This entry covers 6 crystals that contain nitrogen. Their estimated Vickers hardness and longitudinal speed of sound come from r2SCAN+D3(BJ)-ATM calculations run in the unnamed plane-wave code.

```
crystal    structure  estimated Vickers hardness (GPa)  longitudinal speed of sound (km/s)
GaBPN           P3m1                             19.50                                8.82
Ge3Sn3N8        R-3m                             21.61                                7.54
AlIn2N3           Cm                             11.16                                6.56
AlGaIn4N6         Cm                             10.85                                6.32
GaIn2N3           Cm                             10.53                                6.09
In4SbN3        P-43m                              4.28                                4.53
```

In general, where the estimated Vickers hardness is higher, the longitudinal speed of sound is higher too, with some exceptions. It does not hold for Ge3Sn3N8 and GaBPN. Here the crystal with the higher estimated Vickers hardness, Ge3Sn3N8 (21.61 GPa against 19.50 GPa), is also the one whose longitudinal speed of sound is lower (7.54 km/s against 8.82 km/s). The estimated Vickers hardness ranges from 4.28 GPa for In4SbN3 up to 21.61 GPa for Ge3Sn3N8.